## Worked example: the density of states near the Fermi level and maximum atomic spin moment of crystals of two elements

Here we look at 18 crystals of two elements. Their density of states near the Fermi level and maximum atomic spin moment, as listed below, are results of calculations with LDA (VWN), performed in FLEUR. It should be mentioned that the crystal structures were taken from an earlier relaxation with PBEsol. Only the mean atomic mass is not a calculated quantity here, as it follows from the formula.

<table>
<tr><th>crystal</th><th>DOS within 0.2 eV of the Fermi level (states/eV per atom)</th><th>max. spin moment of an atom (μB)</th><th>mean atomic mass (u)</th></tr>
<tr><td>Mn2Co (Fmmm)</td><td>2.041</td><td>1.441</td><td>56.3</td></tr>
<tr><td>Fe2Si (P-3m1)</td><td>0.649</td><td>2.438</td><td>46.6</td></tr>
<tr><td>CoRu (P4/mmm)</td><td>1.456</td><td>0.000</td><td>80.0</td></tr>
<tr><td>CrN (rock salt)</td><td>0.957</td><td>1.423</td><td>33.0</td></tr>
<tr><td>FePt (CsCl type)</td><td>1.507</td><td>2.961</td><td>125.5</td></tr>
<tr><td>GaFe3 (Cu3Au type)</td><td>0.595</td><td>2.286</td><td>59.3</td></tr>
<tr><td>Fe3Si (Fm-3m)</td><td>0.985</td><td>2.405</td><td>48.9</td></tr>
<tr><td>Co5Pd2 (C2/m)</td><td>1.069</td><td>1.772</td><td>72.5</td></tr>
<tr><td>FeCo (Cmmm)</td><td>1.024</td><td>2.477</td><td>57.4</td></tr>
<tr><td>Ru3Si (Fm-3m)</td><td>1.492</td><td>0.753</td><td>82.8</td></tr>
<tr><td>NiO (rock salt)</td><td>0.930</td><td>0.000</td><td>37.3</td></tr>
<tr><td>NbCo (WC type)</td><td>1.339</td><td>0.569</td><td>75.9</td></tr>
<tr><td>Ni3Cu4 (I4/mmm)</td><td>0.910</td><td>0.379</td><td>61.5</td></tr>
<tr><td>Fe2Co (Fmmm)</td><td>0.960</td><td>2.431</td><td>56.9</td></tr>
<tr><td>CrAs (NiAs type)</td><td>0.714</td><td>2.040</td><td>63.5</td></tr>
<tr><td>TiCo (CsCl type)</td><td>1.379</td><td>0.000</td><td>53.4</td></tr>
<tr><td>HfV (WC type)</td><td>1.541</td><td>0.870</td><td>114.7</td></tr>
<tr><td>FeNi (Pmmn)</td><td>1.008</td><td>2.436</td><td>57.3</td></tr>
</table>

In this table, maximum atomic spin moment and density of states near the Fermi level show no clear relation to each other.